This table covers 17 crystals that contain tellurium. For each, it gives the band gap and mean nearest-neighbour distance. We calculated them with PBEsol+U in VASP.

| crystal | structure | band gap (eV) | mean nearest-neighbour distance (Å) |
|---|---|---|---|
| Eu2TeS | P4/mmm | 0.2 | 3.12 |
| Sn2TeS | P4/mmm | 0.0 | 3.03 |
| MnTe | R-3m | 0.3 | 2.91 |
| Cd2TeS | P4/mmm | 0.0 | 2.87 |
| Ge2TeS | P4/mmm | 0.0 | 2.83 |
| CdTe | zinc blende | 0.6 | 2.81 |
| ZnPbTe2 | P-4m2 | 0.2 | 2.76 |
| Mg2AlCuTe4 | I-42m | 1.7 | 2.65 |
| MgZnAlCuTe4 | I-4 | 1.6 | 2.62 |
| Cd2TeS | R3m | 0.0 | 2.60 |
| MgZnTeSe | Pmm2 | 1.3 | 2.54 |
| Mg2ZnHgTe3S | Cm | 1.0 | 2.51 |
| Mg2ZnHgTeS3 | Cm | 1.3 | 2.41 |
| Zn2TeS | R3m | 0.5 | 2.37 |
| Ba2ZnTeO6 | Fm-3m | 0.8 | 2.15 |
| TeSeO2 | P4/mmm | 0.0 | 2.15 |
| MoTeO6 | P4/mmm | 0.0 | 1.89 |

The mean nearest-neighbour distance ranges from 1.89 Å for MoTeO6 to 3.12 Å for Eu2TeS. In this set, the band gap does not follow the mean nearest-neighbour distance in any clear way.